Fermi velocity and density of states near the Fermi level calculated for crystals of three elements

In this example, 7 crystals of three elements are compared. Their Fermi velocity and density of states near the Fermi level were calculated with r2SCAN, using VASP 6.6.1. Before these calculations, the crystal structures had been relaxed with PBE. The mean atomic mass is not calculated in the same way as the other columns. It is obtained from the formula alone.

```
crystal  structure  mean atomic mass (u)  mean Fermi velocity (×10⁵ m/s)  DOS within 0.2 eV of the Fermi level (states/eV per atom)
Sc2AlGa       Cmmm                  46.7                             3.4                                                        0.5
SiPb2C        Pmm2                 113.6                             8.6                                                        0.3
LaAgAu       P-6m2                 147.9                             4.6                                                        0.8
ZrMoN2       P-3m1                  53.8                             3.6                                                        0.3
ZrMoN2        R-3m                  53.8                             4.8                                                        0.5
GaCuO2        P3m1                  41.3                             1.7                                                        0.3
ScInCu2    Heusler                  71.7                             6.4                                                        0.3
```

A higher Fermi velocity mostly goes with a higher mean atomic mass in this table, but not in every case. Not all crystals follow the trend, as ScInCu2 and LaAgAu show. The Fermi velocity is higher for ScInCu2 (6.4 ×10⁵ m/s versus 4.6 ×10⁵ m/s), but the mean atomic mass of ScInCu2, 71.7 u, is lower than that of LaAgAu, 147.9 u. For SiPb2C, the Fermi velocity is highest in the table, at 8.6 ×10⁵ m/s. For GaCuO2, it is lowest, at 1.7 ×10⁵ m/s.